Calculated density of states near the Fermi level and work function of films with (110) faces

Here are 10 films with (110) faces with their density of states near the Fermi level and work function. Every value was computed with PBEsol, and the runs were done in VASP.

\begin{tabular}{lrrrr}
\hline
crystal & crystal structure & film & DOS within 0.2 eV of the Fermi level (states/eV per atom) & work function (eV) \\
\hline
SrZn2N2(110) & P2/m & 10.2 Å & 0.1 & 3.25 \\
Zr2HfN3(110) & I4/mmm & 6.8 Å & 0.3 & 2.24 \\
Al4Pt(110) & I4/m & 13.1 Å & 0.4 & 4.44 \\
TaReTe2S2(110) & Imm2 & 10.2 Å & 0.5 & 4.69 \\
HfRu(110) & CsCl type & 11.3 Å & 0.6 & 4.44 \\
Ni4Au2SnSb(110) & – & 9 Å, Sb at the surface & 0.6 & 4.78 \\
LiMgSn(110) & half-Heusler & 6.7 Å & 0.6 & 3.48 \\
HfCoIrSi2(110) & Cmme & 7.1 Å & 0.7 & 4.78 \\
Au2W3(110) & – & 11 Å, Au at the surface & 0.7 & 5.15 \\
Fe5Co4Ni(110) & P4/mmm & 4.0 Å & 0.8 & 4.86 \\
\hline
\end{tabular}

Crystals with a higher density of states near the Fermi level mostly have a larger work function as well, though the trend is not strict. Compare LiMgSn(110) with TaReTe2S2(110): the density of states near the Fermi level is higher for LiMgSn(110) (0.6 states/eV per atom against 0.5 states/eV per atom), while the work function is smaller (3.48 eV against 4.69 eV).